### Band gaps of crystals that contain phosphorus

Calculation setup: r2SCAN+D3(BJ), code VASP. The table gives band gaps for 10 crystals that contain phosphorus. Structures were not relaxed at this level but taken from a PBE+D3(BJ) relaxation. Note on the mass column: it is determined by the formula and involves no calculation.

```
crystal           band gap (eV)  mean atomic mass (u)
Al2B2PN3 (P3m1)            0.00                    19
InB2P3 (P-6m2)             0.00                    38
Al2AsPSe4S4 (P2)           1.57                    50
Ge2AsP (Cm)                0.56                    63
SbAsP2 (P1)                0.00                    65
InSbPN (P3m1)              0.39                    70
SiPbP2 (P3m1)              0.36                    74
P2Te3 (Pnma)               0.19                    89
BPTe4 (I222)               0.00                    92
HgPBr (Cm)                 0.00                   104
```

Knowing the band gap of a crystal here tells you little about its mean atomic mass. Mean band gap: 0.71 eV for the 3 crystals that contain arsenic, 0.13 eV for the remaining ones.